Here are band gaps for 10 crystals of space group C2. None of these are measured. They were calculated with PBE+D3(BJ) in Quantum ESPRESSO. Before these calculations, the structures had been relaxed with PBEsol. Note on the mass column: it is taken from the formula, not from the calculations. Measured band gaps are usually larger than those from PBE+D3(BJ). These results say nothing about whether each crystal can be made. Some of them exist only on paper.

| crystal | band gap (eV) | mean atomic mass (u) |
|---|---|---|
| Cu2IN | 0.000 | 67 |
| Ga3In2P5 | 1.294 | 59 |
| Ga3In2N5 | 0.680 | 51 |
| Cu2NCl | 0.000 | 44 |
| SiGe2SnO8 | 3.007 | 35 |
| Si2SnO6 | 3.391 | 30 |
| Si3SnO8 | 3.611 | 28 |
| Si6GeSnO16 | 4.022 | 26 |
| Si3GeO8 | 4.853 | 24 |
| Li6HS2I | 3.119 | 23 |

3 crystals here contain nitrogen. Their mean band gap is 0.227 eV. For the others, it is 3.328 eV. As a rule, a larger band gap comes with a lower mean atomic mass. The rule is not strict. The tendency does not hold for Ga3In2P5 and Cu2NCl. The band gap is 1.294 eV for Ga3In2P5 and 0.000 eV for Cu2NCl. The mean atomic mass is 59 u for Ga3In2P5 and 44 u for Cu2NCl, so higher for Ga3In2P5.